This table holds refractive index, lattice parameter a, static permittivity and maximum zone-centre phonon frequency without LO shift of 11 crystals of space group Fm-3m that contain oxygen. Each value is a PBEsol result from the unnamed code.

```
crystal	long-wavelength refractive index	a (Å)	static relative permittivity	max. phonon at Γ, no LO shift (cm⁻¹)
Ca2SiGeO6	2.015	7.3059	29.79	896.28
Sr2NbAlO6	2.154	7.7651	28.08	839.03
Sr2NbGaO6	2.188	7.8724	40.48	840.81
Sr2HfGeO6	2.091	7.8852	30.60	836.30
Ba2ZnWO6	2.238	8.0798	33.02	807.89
Ba2TiSnO6	2.311	8.0891	32.17	750.89
Ba2TiPbO6	2.469	8.2323	49.61	730.85
Ba2LuSbO6	2.105	8.3331	24.34	745.89
Ba2YSbO6	2.083	8.3975	26.39	749.97
Ba2ZrPbO6	2.284	8.4463	50.54	746.25
Ba2LaSbO6	2.095	8.6263	53.03	736.07
```

Lattice parameter a and maximum zone-centre phonon frequency without LO shift tend to move in opposite directions. A larger lattice parameter a usually comes with a lower maximum zone-centre phonon frequency without LO shift. The tendency does not always hold. For Ba2ZrPbO6, the lattice parameter a is larger than for Ba2TiPbO6 (8.4463 Å against 8.2323 Å), and still its maximum zone-centre phonon frequency without LO shift is higher (746.25 cm⁻¹ against 730.85 cm⁻¹). The lattice parameter a ranges from 7.3059 Å for Ca2SiGeO6 to 8.6263 Å for Ba2LaSbO6.